For 18 point defects in crystals that contain arsenic, the table gives the defect formation energy and outward shift of the neighbours as calculated with PBEsol in VASP.

```
crystal       crystal structure                                                      defect  defect formation energy (eV)  mean outward shift of neighbours (Å)
B5As2N3                     R3m            B-on-As antisite (site 2 of 2), cell of 40 atoms                         −2.66                                 −0.24
GaInAsN                    P3m1  N-on-As antisite (next to 3 Ga and 1 In), cell of 36 atoms                         −0.32                                 −0.37
K4ZnAsP                     R3m                          P-on-As antisite, cell of 28 atoms                          0.15                                 −0.07
AlB2As2P                   P3m1            B-on-Al antisite (site 2 of 2), cell of 48 atoms                          0.27                                 −0.25
NiRhAs                   P4/nmm                         Rh-on-Ni antisite, cell of 24 atoms                          0.39                                  0.04
In4AsP3                    R-3m            P-on-In antisite (next to 6 P), cell of 32 atoms                          0.51                                 −0.12
BaPd2AsP                 P4/mmm                          Pd-on-P antisite, cell of 30 atoms                          0.79                                 −0.04
In5Sb2As3                   R3m                  In vacancy (site 1 of 5), cell of 29 atoms                          2.04                                 −0.66
Al2In3As2P3                  Cm            P-on-In antisite (site 2 of 3), cell of 30 atoms                          2.23                                 −0.10
Be2Si2As3P                   Pm                  As vacancy (site 2 of 3), cell of 31 atoms                          2.33                                  0.05
Ga3As2P                    P3m1            P-on-Ga antisite (site 2 of 6), cell of 36 atoms                          2.57                                  0.05
WMoAs2P2                     Cm                          As-on-W antisite, cell of 36 atoms                          3.04                                  0.08
Al2Ga2SbAs2P               Fmm2                                Ga vacancy, cell of 31 atoms                          3.12                                 −0.27
LaOs4As12                  Im-3                                As vacancy, cell of 33 atoms                          3.27                                  0.12
AlGaAsP                    Pmm2                                As vacancy, cell of 31 atoms                          3.37                                 −0.28
Al5Ga3As8                    Cm                  As vacancy (site 6 of 6), cell of 31 atoms                          3.67                                 −0.24
Al3As2P                   I-4m2                                As vacancy, cell of 53 atoms                          3.83                                 −0.25
LiMnAs                   P4/nmm                         Mn-on-As antisite, cell of 24 atoms                          4.74                                 −0.07
```

The largest outward shift of the neighbours in the table belongs to the As vacancy in LaOs4As12, the smallest outward shift of the neighbours to the In vacancy in In5Sb2As3. No tendency connects the defect formation energy with the outward shift of the neighbours among these crystals. A mean outward shift of the neighbours of −0.31 Å is found for the 4 crystals that contain indium, compared with −0.10 Å for the rest.

Each defect is neutral, and its energy is stated for exchange of atoms with the pure elements.